Crystals of three elements and their formation energy, density and mean nearest-neighbour distance

We report the formation energy, density and mean nearest-neighbour distance of 8 crystals of three elements. The values were obtained from SevenNet-l3i5 calculations in SevenNet.

| crystal | structure | formation energy (eV/atom) | density (g/cm³) | mean nearest-neighbour distance (Å) |
|---|---|---|---|---|
| Cr2MoSn6 | C222 | 0.33 | 8.15 | 2.93 |
| Mg2PCl | P3m1 | -1.08 | 2.22 | 2.49 |
| Nb6InPt | P-4m2 | -0.20 | 9.87 | 2.68 |
| RuTeS | Cm | -0.28 | 6.97 | 2.46 |
| SnSiO4 | P321 | -2.01 | 2.93 | 1.76 |
| NiPdGe | P4/nmm | -0.47 | 9.47 | 2.42 |
| MgZn2Te3 | P3m1 | -0.61 | 4.77 | 2.70 |
| BaSnO3 | cubic perovskite | -2.18 | 6.88 | 2.27 |

On the whole, the mean nearest-neighbour distance and the formation energy rise together, with a larger mean nearest-neighbour distance mostly matching a higher formation energy. Mg2PCl and NiPdGe run against this tendency. Mg2PCl has the larger mean nearest-neighbour distance of the two (2.49 Å against 2.42 Å), yet its formation energy is lower (-1.08 eV/atom against -0.47 eV/atom). Across the table, the formation energy spans from -2.18 eV/atom for BaSnO3 up to 0.33 eV/atom for Cr2MoSn6.